For 6 crystals of three elements, we calculated the longitudinal speed of sound, birefringence, static permittivity and elastic constant C12 with PBEsol, using the unnamed code. The results are collected in the table below.

| crystal | structure | longitudinal speed of sound (km/s) | birefringence, extraordinary less ordinary index | static relative permittivity | C12 (GPa) |
|---|---|---|---|---|---|
| PaYO4 | I4_1/amd | 6.244 | 0.05 | 22.3 | 105.3 |
| Ca2ClF3 | R3m | 5.340 | -0.02 | 7.4 | 36.9 |
| Mg6Se5S | R3 | 4.707 | 0.03 | 7.3 | 42.0 |
| LiAlTe2 | I-42d | 3.377 | 0.07 | 8.4 | 20.1 |
| ThK2F6 | P-62m | 3.842 | 0.04 | 9.0 | 35.1 |
| ScInN2 | R-3m | 7.220 | -0.08 | 42.9 | 114.0 |

At the top of the range in elastic constant C12 sits ScInN2 with 114.0 GPa, and at the bottom LiAlTe2 with 20.1 GPa. As a rule, the longitudinal speed of sound tends to be higher where the elastic constant C12 is higher. An example that does not fit is Mg6Se5S, whose elastic constant C12 (42.0 GPa) is higher than that of Ca2ClF3 (36.9 GPa), although its longitudinal speed of sound (4.707 km/s) is lower than that of Ca2ClF3 (5.340 km/s).